## A table of crystals of space group Cmmm with density and volume per atom

Here are 14 crystals of space group Cmmm. We calculated their density and volume per atom with PBE, using VASP 6.6.1. The mean atomic mass is here for reference. It's fixed by the formula, not computed.

| crystal | density (g/cm³) | volume per atom (Å³) | mean atomic mass (u) |
|---|---|---|---|
| AlB2H2 | 2.2 | 7.5 | 10 |
| GeF5 | 4.2 | 10.9 | 28 |
| CaS2 | 2.5 | 22.8 | 35 |
| Sc4SiS2 | 3.2 | 20.4 | 39 |
| CaZr2N3 | 5.1 | 14.3 | 44 |
| Ga2SiS | 4.5 | 18.3 | 50 |
| Si3Sn | 4.6 | 18.4 | 51 |
| Ga3B2As | 5.6 | 15.2 | 51 |
| Mg4Au | 4.3 | 22.6 | 59 |
| PdIrSi4 | 6.1 | 18.7 | 68 |
| ScAs6 | 5.5 | 21.2 | 71 |
| Hf3AlN4 | 11.7 | 11.0 | 77 |
| HfN | 9.9 | 16.2 | 96 |
| Ta5W | 16.8 | 17.9 | 181 |

Put the mean atomic mass next to the density. Mostly, when one goes up, so does the other. Here's an exception. The mean atomic mass of Mg4Au, 59 u, is higher than the 44 u of CaZr2N3. Even so, the density of Mg4Au is lower: 4.3 g/cm³, where CaZr2N3 has 5.1 g/cm³. Look at the volume per atom. For Mg4Au it is 22.6 Å³. For CaZr2N3 it is 14.3 Å³. Density is mean atomic mass over volume per atom. So Mg4Au ends up less dense, even with the heavier atoms.

With PBE, volumes are usually slightly too large. That makes the densities slightly too low.